For 11 crystals that contain chlorine, the band gaps were computed with WC. The program used was Elk 10.4.9. The table summarises the results. These calculations start from crystal structures that had been relaxed with r2SCAN. The mean atomic mass given in the table is not a result of the calculations. It follows directly from the chemical formula.

| crystal | structure | mean atomic mass (u) | band gap (eV) |
|---|---|---|---|
| LaSCl | P4/nmm | 69 | 2.64 |
| NaCl | rock salt | 29 | 5.06 |
| Cu4ICl3 | P-43m | 61 | 0.52 |
| BaClF | P4/nmm | 64 | 5.29 |
| CuCl | zinc blende | 49 | 0.47 |
| Cs2LiLaCl6 | Fm-3m | 62 | 4.53 |
| In2BrCl | Amm2 | 86 | 1.00 |
| Cs2LiYCl6 | Fm-3m | 57 | 4.83 |
| Cu2ICl | P-4m2 | 72 | 0.63 |
| Cu4I3Cl | P-43m | 84 | 0.79 |
| LaClO | P4/nmm | 63 | 3.98 |

- Among these crystals, the band gap is largest for BaClF and smallest for CuCl, with values of 5.29 eV and 0.47 eV respectively.
- Knowing the mean atomic mass of a crystal in this table does not allow a reliable guess at its band gap.
- A similar mean atomic mass does not imply a similar band gap, as Cu4ICl3 (61 u, 0.52 eV) and Cs2LiLaCl6 (62 u, 4.53 eV) show.
- It is useful to divide the table into two groups. For the 4 crystals that contain copper, the mean band gap is 0.60 eV. For the other crystals it is 3.90 eV.

As a rule, the band gaps obtained with WC fall below the measured ones.